### Screening results: volume per atom, formation energy, density and density of states near the Fermi level for crystals that contain palladium

Using VASP 6.6.1 with PBEsol, we computed the volume per atom, formation energy, density and density of states near the Fermi level for a set of 10 crystals that contain palladium, listed in the table that follows.

```
crystal,structure,volume per atom (Å³),formation energy (eV/atom),density (g/cm³),DOS within 0.2 eV of the Fermi level (states/eV per atom)
In4Pd,I4_1/a,22.8,-0.222,8.256,0.392
Mg4CdPdAs4,Pm,20.4,-0.419,5.022,0.296
AuPd2Sn,P3m1,17.4,-0.015,12.596,0.493
Li4NiPdAs4,C2/m,17.0,-0.484,4.799,0.195
NiPdGe4,R-3m,16.5,-0.232,7.621,0.383
ZrPd2Si2,I4/mmm,15.6,-0.870,7.691,0.538
PdPt6Si2,P-62m,14.9,-0.287,16.459,0.730
Ni2PdRuGe4,Pm,14.2,-0.368,8.997,0.321
MnFeNi3Pd3,P4mm,12.5,-0.094,10.063,0.702
Co3Ni2Pd,P3m1,11.2,0.075,9.865,1.077
```

Co3Ni2Pd stands out with the highest density of states near the Fermi level in the table (1.077 states/eV per atom), and Li4NiPdAs4 has the lowest density of states near the Fermi level (0.195 states/eV per atom). As a rule, though not without exceptions, a crystal with a higher density of states near the Fermi level in this table also has a higher density.

Not every crystal fits, though. ZrPd2Si2 has a density of states near the Fermi level of 0.538 states/eV per atom against 0.321 states/eV per atom for Ni2PdRuGe4, but its density, at 7.691 g/cm³, is lower than the 8.997 g/cm³ of Ni2PdRuGe4. We also see an exception in Co3Ni2Pd compared with AuPd2Sn. At 1.077 states/eV per atom, Co3Ni2Pd has a higher density of states near the Fermi level than AuPd2Sn (0.493 states/eV per atom), but a lower density (9.865 g/cm³ against 12.596 g/cm³).